**Sheets that contain tin with their calculated minimum direct gap and ionisation energy**

Below are 7 sheets that contain tin with their minimum direct gap and ionisation energy. The values come from PBEsol+D3 calculations run in GPAW. The crystal structures were relaxed beforehand with PBE+D3(BJ).

| crystal | form | minimum direct gap (eV) | ionisation energy (eV) |
|---|---|---|---|
| GeSn2Se6 | single layer | 0.86 | 5.71 |
| SnSeS | 3 layers | 0.96 | 5.98 |
| SnO | 4 layers | 1.61 | 4.13 |
| SnS2 | 3 layers | 1.70 | 6.55 |
| SnPbI4 | 3 layers | 1.96 | 5.90 |
| Mg2SnBr6 | 2 layers | 2.95 | 6.26 |
| BaSnF4 | 2 layers | 3.35 | 5.61 |

At one end of the minimum direct gap column stands BaSnF4 with 3.35 eV. At the other end stands GeSn2Se6 with 0.86 eV. No clear trend links the minimum direct gaps to the ionisation energies in these data. With 5.98 eV and 5.90 eV, SnSeS and SnPbI4 have almost equal ionisation energies. Their minimum direct gaps, 0.96 eV and 1.96 eV, are clearly apart.